# Results for sheets that contain selenium: layer spacing, interlayer binding energy and mean nearest-neighbour distance

This table collects our rev-vdW-DF2 results for the layer spacing, interlayer binding energy and mean nearest-neighbour distance of 7 sheets that contain selenium. We run all calculations in VASP.

| crystal | form | layer spacing (Å) | binding energy of the two layers (J/m²) | mean nearest-neighbour distance (Å) |
|---|---|---|---|---|
| MoSe2 | turned 180°, Se over Mo | 6.519 | 0.364 | 2.538 |
| WSe2 | turned 180°, Se over W | 6.555 | 0.364 | 2.545 |
| TiSe2 | parallel, Se over Se | 6.649 | 0.248 | 2.553 |
| NbTeSe | turned 180°, Se over Nb | 6.729 | 0.401 | 2.673 |
| MoTeSe | turned 180°, Te over Se | 7.407 | 0.239 | 2.609 |
| GeSb2Se4 | parallel, Se over Sb | 13.446 | 0.303 | 2.786 |
| GeBi2Te3Se | parallel, Te over Se | 13.857 | 0.344 | 3.000 |

The mean nearest-neighbour distance ranges from 2.538 Å for MoSe2 to 3.000 Å for GeBi2Te3Se. As a tendency, the table pairs a larger layer spacing with a larger mean nearest-neighbour distance. MoTeSe and NbTeSe go against this tendency. The layer spacing of MoTeSe is larger (7.407 Å against 6.729 Å), yet its mean nearest-neighbour distance is smaller (2.609 Å against 2.673 Å).